The table lists the density, band gap and mean nearest-neighbour distance of 14 crystals that contain tellurium, which we calculate with PBEsol in VASP 6.6.1.

| crystal | structure | density (g/cm³) | band gap (eV) | mean nearest-neighbour distance (Å) |
|---|---|---|---|---|
| GaCuTeS | Pmm2 | 5.449 | 0.00 | 2.3675 |
| Te2Se7 | P1 | 5.818 | 0.18 | 2.5107 |
| CuAsTe2 | P-4m2 | 5.873 | 0.00 | 2.6191 |
| MgMnTe4 | P2_1/c | 6.722 | 0.00 | 2.6221 |
| MgNiTe4 | P2_1/c | 6.637 | 0.00 | 2.6296 |
| Li2SnTe3 | Cm | 4.653 | 0.23 | 2.7012 |
| Ga2Ge2Te5 | P-3m1 | 6.531 | 0.00 | 2.8049 |
| Al3GaTe4 | I422 | 5.193 | 0.00 | 2.8066 |
| Cd3Hg2Te5 | I-4m2 | 6.645 | 0.00 | 2.8149 |
| CdHg3Te4 | R3m | 7.363 | 0.00 | 2.8181 |
| NaCuTe | P4/nmm | 5.379 | 0.65 | 2.8270 |
| InSb3Te4Se2 | Cm | 6.423 | 0.00 | 2.8775 |
| ZnPb2Te3 | I-4m2 | 6.155 | 0.16 | 2.8824 |
| RbYTe2 | R-3m | 4.954 | 1.16 | 3.2043 |

The density is highest for CdHg3Te4, at 7.363 g/cm³, and lowest for Li2SnTe3, at 4.653 g/cm³. We see density and band gap move in opposite directions in most rows: a crystal with a higher density usually has a smaller band gap. ZnPb2Te3 and Al3GaTe4 go against this tendency: ZnPb2Te3 has the higher density (6.155 g/cm³ against 5.193 g/cm³), yet its band gap is larger, 0.16 eV against 0.00 eV. GaCuTeS and NaCuTe have nearly the same density (5.449 g/cm³ and 5.379 g/cm³), but clearly different values of band gap: 0.00 eV and 0.65 eV.